Volumes per atom of crystals that contain oxygen

For 11 crystals that contain oxygen we calculated the volumes per atom with SevenNet-l3i5+D3(BJ), using SevenNet. The results are collected in the table below. The mean atomic mass follows from the formula, so it does not depend on the method used.

```
crystal      structure  volume per atom (Å³)  mean atomic mass (u)
Cs2O              Pnma                  31.5                    94
Ag8SO3           F-43m                  20.3                    79
RbNbO3            P4mm                  16.7                    45
Ba7CaPb8O24      Pm-3m                  16.1                    76
HgSb2O6          P-31m                  13.6                    60
CaZrO3          I4/mcm                  13.4                    36
Na2TaNbO6        Fm-3m                  12.6                    42
ScGaCu2O4         C2/m                  11.9                    38
GaInO3             R3c                  11.3                    47
AlGaIn2O6           R3                  10.8                    42
Al2O3             Ia-3                   8.9                    20
```

The table shows a positive tendency between volume per atom and mean atomic mass. A larger volume per atom mostly comes with a higher mean atomic mass. When CaZrO3 and GaInO3 are compared, the tendency is reversed: CaZrO3 has the larger volume per atom, 13.4 Å³ against 11.3 Å³, yet its mean atomic mass is lower, 36 u against 47 u. The largest volume per atom in the table belongs to Cs2O, and the smallest volume per atom belongs to Al2O3.

These results do not establish that each crystal can be made. Some of them exist only as calculated structures.